**Crystals that contain manganese: calculated density, maximum atomic spin moment and shear modulus**

Using r2SCAN+rVV10 in the unnamed plane-wave code, we computed the density, maximum atomic spin moment and shear modulus of 7 crystals that contain manganese. The table summarizes what came out.

| crystal | density (g/cm³) | max. spin moment of an atom (μB) | shear modulus (GPa) |
|---|---|---|---|
| MnI2 (C2/m) | 5.110 | 4.54 | 11.00 |
| VMnSn2Se8 (P-1) | 5.741 | 3.50 | 16.93 |
| MnSnSe4 (C2/m) | 5.702 | 3.44 | 17.83 |
| MnGa2S4 (P-3m1) | 3.719 | 4.42 | 24.10 |
| La2MnCdO6 (R-3) | 7.043 | 2.63 | 43.14 |
| MnAl (P4/mmm) | 5.123 | 2.75 | 88.77 |
| MnNiO3 (R-3) | 5.826 | 2.41 | 114.34 |

The highest density in the table belongs to La2MnCdO6, and the lowest density belongs to MnGa2S4. Sorting by density and by maximum atomic spin moment gives broadly opposite orders, since crystals with a higher density tend to have a smaller maximum atomic spin moment. When VMnSn2Se8 and MnAl are compared, the tendency is reversed: VMnSn2Se8 has the higher density, 5.741 g/cm³ against 5.123 g/cm³, yet its maximum atomic spin moment is larger, 3.50 μB against 2.75 μB. MnI2 and MnAl have nearly the same density (5.110 g/cm³ and 5.123 g/cm³), but clearly different maximum atomic spin moment: 4.54 μB against 2.75 μB.